Crystals of space group R-3m and their computed bulk modulus, lattice parameter a and band gap

Here we gather the calculated bulk modulus, lattice parameter a and band gap of 13 crystals of space group R-3m. Every value was obtained with optB88-vdW using CP2K.

| crystal | bulk modulus (GPa) | a (Å) | band gap (eV) |
|---|---|---|---|
| GeSnN2 | 128.0 | 3.3582 | 0.0 |
| InAgO2 | 111.5 | 3.3363 | 0.2 |
| Bi2Te2Se | 30.3 | 4.4019 | 0.2 |
| ZrGeN2 | 153.9 | 3.2976 | 0.3 |
| GaAgO2 | 139.8 | 3.0369 | 0.5 |
| HfGeN2 | 160.0 | 3.2551 | 0.5 |
| SiC | 188.7 | 3.0981 | 0.9 |
| AgBiO2 | 84.3 | 3.7184 | 0.9 |
| LaTlTe2 | 30.7 | 4.6692 | 0.9 |
| KLaTe2 | 27.0 | 4.7010 | 1.4 |
| LaTlSe2 | 38.8 | 4.4213 | 1.5 |
| ScAgO2 | 129.3 | 3.2150 | 2.1 |
| LiAlS2 | 64.2 | 3.5060 | 2.6 |

SiC stands out with a bulk modulus of 188.7 GPa, the highest in the table, while the bulk modulus of KLaTe2, at 27.0 GPa, is the lowest. Crystals with a larger lattice parameter a tend to have a lower bulk modulus, although this is a tendency rather than a strict rule. ZrGeN2 and ScAgO2 run against this tendency. ZrGeN2 has the larger lattice parameter a (3.2976 Å against 3.2150 Å), while its bulk modulus of 153.9 GPa is higher than the 129.3 GPa of ScAgO2.